**Maximum atomic spin moment and longitudinal speed of sound across crystals of space group P4/nmm**

What follows is a table of 6 crystals of space group P4/nmm, each given with its maximum atomic spin moment and longitudinal speed of sound. None of these figures was measured: they come from calculations with PBEsol, carried out in VASP.

```
crystal  max. spin moment of an atom (μB)  longitudinal speed of sound (km/s)
KMnAs                               3.507                               3.454
CsMnSb                              3.771                               2.403
RbMnSb                              3.769                               2.816
KMnSb                               3.729                               3.302
NaMnAs                              3.321                               4.245
CdCoAs                              0.676                               4.313
```

The longitudinal speed of sound ranges from 2.403 km/s for CsMnSb to 4.313 km/s for CdCoAs. Whichever crystal stands first by maximum atomic spin moment stands last by longitudinal speed of sound, and so on throughout the table. Similar maximum atomic spin moments of 3.771 μB and 3.729 μB conceal a clear difference in longitudinal speed of sound between CsMnSb and KMnSb: 2.403 km/s compared with 3.302 km/s.